Calculated band gaps for crystals of two elements

Here are 10 crystals of two elements with their band gaps. The values come from r2SCANh calculations run in the unnamed code. The geometries used here were relaxed with rVV10 first. The mean atomic mass is simply taken from each formula and isn't part of the calculated results.

```
crystal	structure	mean atomic mass (u)	band gap (eV)
WTe2	P6_3/mmc	146.35	1.34
WSe2	P6_3/mmc	113.93	1.51
BN	rock salt	12.41	1.77
BN	P-6m2	12.41	5.61
BN	Fmm2	12.41	4.69
WS2	P6_3/mmc	82.65	1.55
MoO3	P2_1/m	35.99	2.90
MoO3	Pnma	35.99	2.88
MoO3	P2_1/c	35.99	2.70
BN	wurtzite	12.41	6.56
```

As a rule, though with exceptions, the mean atomic mass is lower where the band gap is larger. This does not hold for MoO3 (P2_1/m) and BN (rock salt), though: the band gap of MoO3 (P2_1/m) is larger (2.90 eV compared with 1.77 eV), yet its mean atomic mass is higher than that of BN (rock salt) (35.99 u compared with 12.41 u). Of all the crystals here, WTe2 has the smallest band gap, 1.34 eV, and BN (wurtzite) the largest, 6.56 eV.